## Surface energy and band gap of films that contain magnesium

This exercise uses 8 films that contain magnesium. Their surface energy and band gap come from calculations with r2SCAN in the unnamed code.

| crystal | crystal structure | film | surface energy (J/m²) | band gap (eV) |
|---|---|---|---|---|
| Mg4NiO5(100) | C2/m | 12.8 Å | 3.433 | 0.0 |
| Mg2Sc6O(111) | Fm-3m | 20.8 Å | 1.264 | 0.0 |
| MgNb2S4(100) | Pnnm | 5.7 Å | 1.215 | 0.5 |
| MgCd2O3(11-20) | P3m1 | 8.7 Å | 0.952 | 1.3 |
| SrMg2As2(10-11) | P-3m1 | 13.5 Å | 0.564 | 1.8 |
| MgCdSe2(11-20) | R3m | 6.5 Å | 0.477 | 2.5 |
| MgZn2Te3(100) | Imm2 | 4.4 Å | 0.274 | 3.1 |
| MgHgTe2(110) | I-42d | 9.1 Å | 0.252 | 1.8 |

The mean band gap is 0.4 eV for the 3 crystals that contain oxygen. For the others it is 1.9 eV. Crystals with a higher surface energy mostly have a smaller band gap. The trend has exceptions. One is MgCdSe2(11-20). Its surface energy is 0.477 J/m², above the 0.252 J/m² of MgHgTe2(110). But its band gap, 2.5 eV, is larger than the 1.8 eV of MgHgTe2(110).